Elastic constant C11, lattice parameter c, elastic constant C33 and mean nearest-neighbour distance across crystals of the CdI2 type

For 9 crystals of the CdI2 type, the elastic constant C11, lattice parameter c, elastic constant C33 and mean nearest-neighbour distance given here were computed with SevenNet-0, using SevenNet 0.13.0.

```
crystal  C11 (GPa)   c (Å)  C33 (GPa)  mean nearest-neighbour distance (Å)
Li2F            55  5.2278      98.39                               2.0733
Ag2F           103  5.7953     168.94                               2.5096
CoAg2          195  6.9751     120.34                               2.7253
Co2Ni          295  6.1043     297.54                               2.4620
NbMo2          299  2.8373     314.93                               2.7437
Co2Rh          353  6.1170     335.91                               2.4798
Al2Co          213  5.9042     262.76                               2.4377
Nb2B           211  5.0759     155.84                               2.2701
Nb2C           322  4.9724     323.46                               2.2020
```

The highest elastic constant C33 in the set belongs to Co2Rh (335.91 GPa), and the lowest belongs to Li2F (98.39 GPa). Sorting the table by elastic constant C11 shows the elastic constant C33 changing in the same direction in most cases, if not in all. Compare CoAg2 with Ag2F. The former has the higher elastic constant C11, 195 GPa against 103 GPa, but its elastic constant C33 is lower, 120.34 GPa against 168.94 GPa. A near match in elastic constant C11 (213 GPa for Al2Co, 211 GPa for Nb2B) does not carry over to the elastic constant C33, which is 262.76 GPa for Al2Co and 155.84 GPa for Nb2B.